The band gap, electron affinity, surface energy and mean nearest-neighbour distance of films with (100) faces

This table gives calculated band gap, electron affinity, surface energy and mean nearest-neighbour distance for 15 films with (100) faces. The method is r2SCAN, and the program is the unnamed code.

| crystal | crystal structure | film | band gap (eV) | electron affinity (eV) | surface energy (J/m²) | mean nearest-neighbour distance (Å) |
|---|---|---|---|---|---|---|
| SiO2(100) | rutile | 8.4 Å | 5.6 | 3.5 | 1.3 | 1.73 |
| LaBC(100) | I4mm | 8.0 Å | 0.6 | 1.3 | 0.8 | 1.83 |
| GeO2(100) | rutile | 6.6 Å | 3.1 | 5.7 | 1.2 | 1.84 |
| ZnGeO3(100) | Pnma | 5.1 Å | 2.0 | 4.6 | 1.1 | 1.85 |
| Hf2N2O(100) | C2/m | 4.4 Å | 1.9 | 3.1 | 2.0 | 2.03 |
| HfO2(100) | P4_2/nmc | 19.5 Å | 4.3 | 1.6 | 1.4 | 2.04 |
| Na3BiO4(100) | I-42m | 7.9 Å | 1.1 | 5.0 | 0.8 | 2.08 |
| Ca2PtO4(100) | Pbam | 8.6 Å | 0.6 | 3.7 | 2.0 | 2.09 |
| CuAsS(100) | Pnma | 5.6 Å | 0.5 | 4.1 | 0.5 | 2.23 |
| Bi2SO2(100) | Pnnm | 3.8 Å | 2.0 | 3.1 | 0.4 | 2.24 |
| Ga3As2P(100) | Imm2 | 7.9 Å | 1.4 | 4.0 | 0.8 | 2.37 |
| SrAlGaSe4(100) | P4/nbm | 7.7 Å | 2.9 | 3.5 | 0.2 | 2.51 |
| Cu2SnTe3(100) | Imm2 | 4.3 Å | 0.5 | 4.2 | 0.3 | 2.55 |
| In3SbAsP(100) | Imm2 | 4.4 Å | 1.3 | 3.7 | 0.4 | 2.58 |
| Zn2CdTe3(100) | I-4m2 | 11.0 Å | 1.9 | 3.5 | 0.3 | 2.65 |

Nearly the same mean nearest-neighbour distance does not mean the same surface energy, as Na3BiO4(100) (2.08 Å, 0.8 J/m²) and Ca2PtO4(100) (2.09 Å, 2.0 J/m²) show. Crystals with a larger mean nearest-neighbour distance mostly have a lower surface energy.

The tendency does not hold for Ca2PtO4(100) and LaBC(100). The mean nearest-neighbour distance of Ca2PtO4(100) is larger (2.09 Å against 1.83 Å), but its surface energy is higher (2.0 J/m² against 0.8 J/m²). A mean surface energy of 1.3 J/m² holds for the 8 crystals that contain oxygen, against 0.5 J/m² for the rest.